**Crystals of space group Cm and their calculated volume per atom, density and formation energy**

The table summarizes the volume per atom, density and formation energy computed for 8 crystals of space group Cm, using the PBEsol method as implemented in the unnamed plane-wave code.

| crystal | volume per atom (Å³) | density (g/cm³) | formation energy (eV/atom) |
|---|---|---|---|
| In3Ag3Te5Se | 25.3 | 7.562 | −0.19 |
| LuZr | 24.6 | 8.981 | 0.03 |
| GaAlAs2 | 22.8 | 4.498 | −0.37 |
| In3Ag3TeSe5 | 22.4 | 7.340 | −0.30 |
| PdPt3Si4 | 14.8 | 11.280 | −0.71 |
| MgZn4Cd3O8 | 13.2 | 5.893 | −1.43 |
| Ta2WMoN4 | 12.3 | 11.809 | −0.52 |
| ZrHf5CN5 | 11.6 | 12.691 | −1.77 |

The highest formation energy is found for LuZr (0.03 eV/atom), the lowest for ZrHf5CN5 (−1.77 eV/atom). Crystals with a larger volume per atom tend to show a higher formation energy as well. This tendency is not followed by In3Ag3Te5Se and LuZr. Although the volume per atom of In3Ag3Te5Se is larger (25.3 Å³ against 24.6 Å³), its formation energy of −0.19 eV/atom is lower than the 0.03 eV/atom of LuZr.